# Calculated energy above the bulk, mean nearest-neighbour distance and work function of sheets that contain sulfur

I run rev-vdW-DF2 calculations in VASP 6.6.1 for 10 sheets that contain sulfur, and the table shows the resulting energy above the bulk, mean nearest-neighbour distance and work function.

```
crystal            form  energy above the bulk (J/m²)  mean nearest-neighbour distance (Å)  work function (eV)
Hf2TeSeS2  single layer                         0.312                               2.6153                 5.1
MnSeS          2 layers                         0.358                               2.3604                 5.5
Nb2PdS6    single layer                         0.386                               2.4077                 5.8
Ga2NiS4        2 layers                         0.271                               2.2820                 4.6
Sc2Te2S        2 layers                         0.332                               2.7072                 5.2
ZrNbTe2S2  single layer                         0.428                               2.6138                 4.9
ReWMoS6        2 layers                         0.420                               2.3951                 4.4
Sn3S2      single layer                         0.352                               2.5834                 4.6
HfTaTe2S2  single layer                         0.405                               2.6024                 4.7
NbS2           3 layers                         0.411                               2.4766                 6.3
```

I see no clear relation between the mean nearest-neighbour distance and the work function in this table. Nb2PdS6 and ReWMoS6 have nearly the same mean nearest-neighbour distance, 2.4077 Å and 2.3951 Å, but their work function differs clearly: 5.8 eV against 4.4 eV. Of all the crystals here, Sc2Te2S comes out with the largest mean nearest-neighbour distance (2.7072 Å), while Ga2NiS4 has the smallest (2.2820 Å).